**Minimum optical phonon frequency, band gap and volume per atom of crystals that contain selenium**

For 9 crystals that contain selenium, the minimum optical phonon frequency, band gap and volume per atom were calculated with vdW-DF-cx using SIESTA 5.4.2. The values are given below.

| crystal | structure | min. optical phonon at Γ (cm⁻¹) | band gap (eV) | volume per atom (Å³) |
|---|---|---|---|---|
| ZnHgTeSe | R3m | 22.46 | 0.00 | 29.3 |
| MgHgSe2 | P3m1 | 35.32 | 0.45 | 28.7 |
| BaSe3 | P-42_1m | 61.35 | 0.95 | 27.4 |
| Cd2SeS | P-4m2 | 40.10 | 0.83 | 27.2 |
| InCuSe2 | P3m1 | 33.96 | 0.00 | 25.2 |
| As2Se3 | C2/m | 57.01 | 0.51 | 23.5 |
| MgZnSeS | P3m1 | 71.87 | 2.08 | 23.4 |
| TiSe2 | CdI2 type | 136.28 | 0.00 | 21.6 |
| CuBSe2 | I-42d | 61.11 | 1.70 | 17.4 |

Where a crystal has a higher minimum optical phonon frequency than another, its volume per atom is in most cases smaller. An exception is found for BaSe3 and InCuSe2: BaSe3 has the higher minimum optical phonon frequency of the two (61.35 cm⁻¹ against 33.96 cm⁻¹), yet its volume per atom is larger (27.4 Å³ against 25.2 Å³). The smallest volume per atom is obtained for CuBSe2 (17.4 Å³) and the largest volume per atom for ZnHgTeSe (29.3 Å³).